## A table of band gap and ionisation energy for films with (11-20) faces that contain antimony

The following table collects band gap and ionisation energy for 11 films with (11-20) faces that contain antimony. These are calculated values, obtained with PBE using CP2K 2026.2. The crystal structures were relaxed beforehand with PBEsol, a different method from the one used for these values.

| crystal | crystal structure | film | band gap (eV) | ionisation energy (eV) |
|---|---|---|---|---|
| GaInSbAs(11-20) | R3m | 6.5 Å | 0.21 | 4.646 |
| Al2GaSb3(11-20) | P3m1 | 8.7 Å | 0.66 | 4.742 |
| InAlSb2(11-20) | R3m | 9.0 Å | 0.77 | 4.720 |
| Ga5Sb2As2P(11-20) | R3m | 8.2 Å | 0.80 | 4.781 |
| GaInSb2(11-20) | P3m1 | 8.9 Å | 0.95 | 4.723 |
| SrCuSb(11-20) | P6_3/mmc | 4.5 Å | 1.09 | 3.832 |
| Ga5Sb3As2(11-20) | R3m | 4.2 Å | 1.15 | 4.841 |
| Al2Ga3Sb5(11-20) | R3m | 4.3 Å | 1.16 | 4.979 |
| GaIn2SbAs2(11-20) | P3m1 | 4.3 Å | 1.37 | 5.052 |
| GaInSbP(11-20) | R3m | 4.2 Å | 1.43 | 5.054 |
| Al5Sb4As(11-20) | R3m | 4.3 Å | 1.51 | 5.281 |

- The band gap of Al5Sb4As(11-20), 1.51 eV, is the largest in the table, while that of GaInSbAs(11-20), 0.21 eV, is the smallest.
- There is a tendency in the table for the ionisation energy to be higher where the band gap is larger.
- We should not read too much into this tendency. For SrCuSb(11-20) the band gap is 1.09 eV and for Al2GaSb3(11-20) it is 0.66 eV, so SrCuSb(11-20) has the larger band gap. Its ionisation energy, however, is lower, at 3.832 eV against 4.742 eV.